**Table of volume per atom and density for a set of crystals of space group Pm-3m**

Calculations with PBE+D3(BJ) in Quantum ESPRESSO have now been completed for 7 crystals of space group Pm-3m, and the table presents the resulting volume per atom and density. It should be stated that the mean atomic mass follows from the formula alone and is not a calculated quantity.

```
crystal   volume per atom (Å³)  density (g/cm³)  mean atomic mass (u)
Sb                        28.7              7.1                 121.8
Sn                        28.2              7.0                 118.7
Ba3PbO                    32.6              6.5                 127.0
LaB6                      10.0              4.8                  29.1
Mg3ZnSe4                  19.6              4.8                  56.8
Ca3CdF8                   13.6              3.9                  32.1
S                         16.5              3.2                  32.1
```

In general, the higher the density, the higher the mean atomic mass, with some exceptions. One departure from the trend concerns LaB6 and Ca3CdF8. With a density of 4.8 g/cm³, LaB6 lies above Ca3CdF8 at 3.9 g/cm³, but its mean atomic mass, 29.1 u, is lower than that of Ca3CdF8, 32.1 u. The comparison of Ca3CdF8 with LaB6 shows heavier atoms for Ca3CdF8, yet a lower density. This follows from the greater room its atoms occupy, a volume per atom of 13.6 Å³, as against 10.0 Å³.